The table lists the ionisation energy, electron affinity and band gap of 11 films with (010) faces. We calculate all values with PBEsol in VASP. The geometries stem from an earlier relaxation at the PBE level.

```
crystal,crystal structure,film,ionisation energy (eV),electron affinity (eV),band gap (eV)
HfTi2Si3C6(010),Cm,14.5 Å,4.25,3.75,0.5
Sc3Al2N5(010),Immm,8.9 Å,3.96,3.32,0.6
GeSnTeS(010),Cm,8.4 Å,4.78,3.97,0.8
GeSnN2(010),Ima2,3.9 Å,5.00,4.11,0.9
BaAg2SnSe4(010),I222,11.6 Å,5.35,4.30,1.0
AlIn3P4(010),Cm,10.3 Å,5.34,4.25,1.1
ZnGeN2(010),Pna2_1,16.2 Å,6.04,4.54,1.5
SnSiO4(010),Cmmm,6.5 Å,7.57,6.05,1.5
Zn2CdSe2S(010),Cm,8.1 Å,5.83,4.13,1.7
ZnBe3TeSe2S(010),Cm,3.8 Å,5.57,3.83,1.7
SiO2(010),Pna2_1,14.2 Å,8.10,4.46,3.6
```

A higher ionisation energy mostly goes with a larger electron affinity in this set. Zn2CdSe2S(010) and BaAg2SnSe4(010) illustrate a departure: the ionisation energy is 5.83 eV for Zn2CdSe2S(010) and 5.35 eV for BaAg2SnSe4(010), but the electron affinity of Zn2CdSe2S(010) (4.13 eV) is smaller than that of BaAg2SnSe4(010) (4.30 eV). The trend also fails for ZnBe3TeSe2S(010) relative to GeSnN2(010). For ZnBe3TeSe2S(010) we obtain an ionisation energy of 5.57 eV and an electron affinity of 3.83 eV, and for GeSnN2(010) the values are 5.00 eV and 4.11 eV. Thus ZnBe3TeSe2S(010) has the higher ionisation energy but the smaller electron affinity. We split the table into the 3 crystals that contain silicon and the others. Their mean electron affinity is 4.75 eV and 4.06 eV, respectively. Of all entries, SnSiO4(010) shows the largest electron affinity, at 6.05 eV, while Sc3Al2N5(010) shows the smallest electron affinity, at 3.32 eV.